**Results for crystals that contain nitrogen: band gaps**

Listed here are the band gaps of 18 crystals that contain nitrogen, as obtained from PBEsol+D3(BJ) calculations run in GPAW 26.7.0. We took the crystal structures from an earlier relaxation with PBEsol. The mean atomic mass column needs no calculation, since it follows from the formula alone.

```
crystal	mean atomic mass (u)	band gap (eV)
Al3GaB2N6 (P31m)	21	3.9
GaAl3N4 (Pm)	26	3.5
KNO3 (R3m)	20	3.0
Ga3AlN4 (Cm)	37	2.5
NaLiH4N2 (Fdd2)	8	2.2
AlGa7N8 (P3m1)	39	2.2
LiMgN (P4_2/mmc)	15	2.1
AgNO2 (Imm2)	38	1.2
Ge2SnN4 (Pm)	46	1.1
ZnSiN2 (R3m)	30	0.7
Ca2ZnN2 (I4/mmm)	35	0.7
Al2GaIn3N6 (P3m1)	46	0.2
MgGaN (P4/nmm)	36	0.0
Ga5Sb3N2 (C2)	74	0.0
GaInSbN (R3m)	80	0.0
GaIn2As2N (Cm)	77	0.0
Bi2I2NCl (P-4m2)	120	0.0
Ba3LiN (P6_3/mmc)	87	0.0
```

If we separate the 5 crystals that contain aluminium from the rest, their mean band gap is 2.5 eV, against 0.8 eV for the rest. If one sorts the crystals by mean atomic mass, the band gap mostly moves the other way: a higher mean atomic mass tends to come with a smaller band gap. Compare AlGa7N8 with ZnSiN2. The mean atomic mass of AlGa7N8 is higher (39 u against 30 u), while its band gap is larger (2.2 eV against 0.7 eV), contrary to the tendency.